Crystals of space group I4/mmm compared by minimum direct gap, volume per atom and density

The table lists the minimum direct gap, volume per atom and density of 10 crystals of space group I4/mmm, calculated with PBE in ABINIT 10.8.3. The column of mean atomic mass is taken from the formula alone.

```
crystal     minimum direct gap (eV)  volume per atom (Å³)  mean atomic mass (u)  density (g/cm³)
Ba2HfO4                        3.71                16.933                 73.88             7.24
Li4AgBr5                       3.31                22.206                 53.52             4.00
Ba2ZrO4                        3.24                17.264                 61.41             5.91
Ba2SnO4                        2.74                17.031                 65.34             6.37
SrLi2Ta2O7                     2.72                12.118                 47.95             6.57
Li2PtH4                        2.27                 9.607                 30.43             5.26
Na2PtH4                        2.13                13.512                 35.01             4.30
Ta2O5                          1.73                19.093                 63.13             5.49
Ba2HfS4                        1.03                27.780                 83.06             4.96
CsAuI3                         0.73                44.754                142.12             5.27
```

Broadly, volume per atom and mean atomic mass rise together, so a larger volume per atom usually means a higher mean atomic mass. Li4AgBr5 goes against this: its volume per atom is larger than that of Ba2HfO4 (22.206 Å³ against 16.933 Å³), yet its mean atomic mass is lower (53.52 u against 73.88 u). The largest volume per atom belongs to CsAuI3 (44.754 Å³), the smallest to Li2PtH4 (9.607 Å³).